# Maximum atomic spin moment and density of states at the Fermi level across crystals of three elements

Listed are 7 crystals of three elements with their maximum atomic spin moment and density of states at the Fermi level, as calculated with PBEsol in SIESTA. The mean atomic mass is not a calculated result but follows from the formula.

| crystal | mean atomic mass (u) | max. spin moment of an atom (μB) | DOS at the Fermi level (states/eV per atom) |
|---|---|---|---|
| Co3Pt3Mo2 (Pmmm) | 119.2 | 0.594 | 1.271 |
| LaTiO3 (P3m1) | 47.0 | 0.862 | 0.498 |
| TiV3O6 (R3) | 29.7 | 1.543 | 0.610 |
| Fe3NiC (Pm-3m) | 47.6 | 1.816 | 0.906 |
| Fe3NiP (Pm-3m) | 51.4 | 2.209 | 1.214 |
| Fe3NiO (Pm-3m) | 48.4 | 2.361 | 0.903 |
| NaFeO2 (R-3m) | 27.7 | 4.015 | 0.380 |

A higher mean atomic mass generally goes with a higher density of states at the Fermi level in this set. An exception: the mean atomic mass of LaTiO3 is higher than that of TiV3O6 (47.0 u against 29.7 u), whereas its density of states at the Fermi level is lower (0.498 states/eV per atom against 0.610 states/eV per atom).

The highest density of states at the Fermi level is found for Co3Pt3Mo2 and the lowest density of states at the Fermi level for NaFeO2, at 1.271 states/eV per atom and 0.380 states/eV per atom. Of the crystals listed, 4 contain oxygen. Their mean density of states at the Fermi level is 0.598 states/eV per atom, compared with 1.130 states/eV per atom for the others.